We calculated maximum atomic spin moment and maximum gap near the Fermi level for 16 point defects in crystals that contain nitrogen with r2SCAN+rVV10 in VASP, and the results are collected in the table below. All structures used here come from an earlier relaxation with r2SCAN.

| crystal | crystal structure | defect | max. spin moment of an atom (μB) | max. gap near the Fermi level (eV) |
|---|---|---|---|---|
| Li14P2N6O3 | P-3 | N vacancy, cell of 24 atoms | 0.1 | 1.849 |
| ScAlN2 | R-3m | Hg-doped, cell of 32 atoms | 0.1 | 0.412 |
| SiGeN2O | Cm | Sb-doped, cell of 35 atoms | 0.2 | 1.548 |
| Hf3N4 | I-43d | N interstitial, cell of 29 atoms | 0.2 | 1.207 |
| Ba2ZnN2 | I4/mmm | O interstitial, cell of 26 atoms | 0.3 | 0.521 |
| ZnGeN2 | R-3m | Ge vacancy, cell of 27 atoms | 0.3 | 1.480 |
| Al3InN4 | Pm | 6.25% C | 0.3 | 1.232 |
| ZrBN2Cl | I-4m2 | C-doped, cell of 25 atoms | 0.3 | 1.335 |
| B2PN | R3m | P vacancy, cell of 27 atoms | 0.4 | 0.986 |
| Si5GeN8 | Pm | 20% Ga | 0.4 | 3.740 |
| SiGe5N8 | Pm | C-doped, cell of 28 atoms | 0.4 | 1.325 |
| Ge3N4 | I-43d | C-doped, cell of 28 atoms | 0.4 | 1.640 |
| Hf2N2O | I4/mmm | N interstitial, cell of 26 atoms | 0.4 | 1.208 |
| BN | wurtzite | B vacancy, cell of 47 atoms | 0.5 | 4.531 |
| Si3N4 | P6_3/m | Nb-doped, cell of 42 atoms | 0.7 | 2.110 |
| Li2MnN2 | P-3m1 | N vacancy, cell of 44 atoms | 3.3 | 0.832 |

Of all the crystals listed, the B vacancy in BN has the largest maximum gap near the Fermi level (4.531 eV) and Hg-doped ScAlN2 the smallest (0.412 eV). Knowing the maximum atomic spin moment of a crystal here tells you little about its maximum gap near the Fermi level.